**Table of oxygen interstitials with defect formation energy and density of states near the Fermi level**

For 13 oxygen interstitials I calculated the defect formation energy and density of states near the Fermi level with PBE, using VASP, and collected the results in the table below.

\begin{tabular}{lrrrr}
\hline
crystal & crystal structure & defect & defect formation energy (eV) & DOS within 0.4 eV of the Fermi level (states/eV per atom) \\
\hline
RuO2 & P4\_2/mnm & O interstitial, cell of 25 atoms & 4.58 & 0.66 \\
TaC & I4/mmm & O interstitial, −2\% biaxial strain in the (001) plane, cell of 33 atoms & 2.87 & 0.29 \\
WB2 & P6\_3/mmc & O interstitial, cell of 49 atoms & 2.03 & 0.27 \\
Ir2P & antifluorite & O interstitial, cell of 25 atoms & 1.76 & 0.39 \\
IrMo3O8 & R-3 & O interstitial, cell of 25 atoms & 1.15 & 0.43 \\
ZrTiC2 & R-3m & O interstitial, cell of 29 atoms & 1.04 & 0.19 \\
CuPt & R-3m & O interstitial, cell of 33 atoms & 1.01 & 0.59 \\
W & bcc & O interstitial, cell of 33 atoms & 0.89 & 0.48 \\
NbN & WC type & O interstitial, −0.5\% biaxial strain in the (0001) plane, cell of 37 atoms & 0.65 & 0.10 \\
Cu2SeO & P-4m2 & O interstitial, cell of 33 atoms & -0.11 & 0.40 \\
Ba2PdO3 & Immm & O interstitial, cell of 31 atoms & -0.16 & 0.24 \\
TiWN & P3m1 & O interstitial, cell of 28 atoms & -1.59 & 0.46 \\
Zr3CN & R3c & O interstitial, cell of 31 atoms & -5.18 & 0.51 \\
\hline
\end{tabular}

In this set, the O interstitial in RuO2 has the highest density of states near the Fermi level, 0.66 states/eV per atom, and the O interstitial in NbN the lowest, 0.10 states/eV per atom. In this table I can't see any clear relation between defect formation energy and density of states near the Fermi level.

These are neutral defects, with energies given for exchange of atoms with the pure elements.